## Computed work function, mean nearest-neighbour distance and density of states near the Fermi level for a set of films with (001) faces that contain nitrogen

We report the work function, mean nearest-neighbour distance and density of states near the Fermi level of 13 films with (001) faces that contain nitrogen. Every value results from a calculation with PBEsol in the unnamed code.

```
crystal	crystal structure	film	work function (eV)	mean nearest-neighbour distance (Å)	DOS within 0.2 eV of the Fermi level (states/eV per atom)
LaNiBN(001)	P4/nmm	7.4 Å	2.13	1.909	0.560
Ti2N(001)	rutile	6.0 Å	3.19	1.965	1.058
Ti2CN(001)	Pmmn	6.0 Å	4.05	2.009	0.631
TiN(001)	rock salt	8.4 Å	2.83	2.027	0.513
ZrTi4N5(001)	I4/m	8.6 Å	2.69	2.032	0.463
Ti2CrN3(001)	Immm	17.5 Å	3.42	2.033	0.377
HfTi4N4(001)	I4/m	6.3 Å	2.74	2.042	0.404
Ta4N5(001)	I4/m	6.4 Å	2.87	2.050	0.332
HfN(001)	rock salt	13.5 Å	2.33	2.199	0.272
Hf3CN2(001)	Immm	4.8 Å	2.99	2.212	0.466
ZrN(001)	rock salt	11.4 Å	2.39	2.235	0.345
Th3La2N5(001)	–	13 Å, La at the surface	1.82	2.442	0.319
ThN(001)	rock salt	7.7 Å	2.17	2.495	0.370
```

With 2.495 Å, ThN(001) reaches the largest mean nearest-neighbour distance of the set. LaNiBN(001) marks the other end with 1.909 Å. The density of states near the Fermi level and the mean nearest-neighbour distance run in opposite directions: where the density of states near the Fermi level is higher, the mean nearest-neighbour distance is usually smaller. The trend does not hold for ThN(001) and HfN(001). Although the density of states near the Fermi level of ThN(001) is higher (0.370 states/eV per atom against 0.272 states/eV per atom), its mean nearest-neighbour distance is larger (2.495 Å against 2.199 Å). Ti2CrN3(001) and ThN(001) show that a similar density of states near the Fermi level (0.377 states/eV per atom, 0.370 states/eV per atom) does not imply a similar mean nearest-neighbour distance (2.033 Å, 2.495 Å).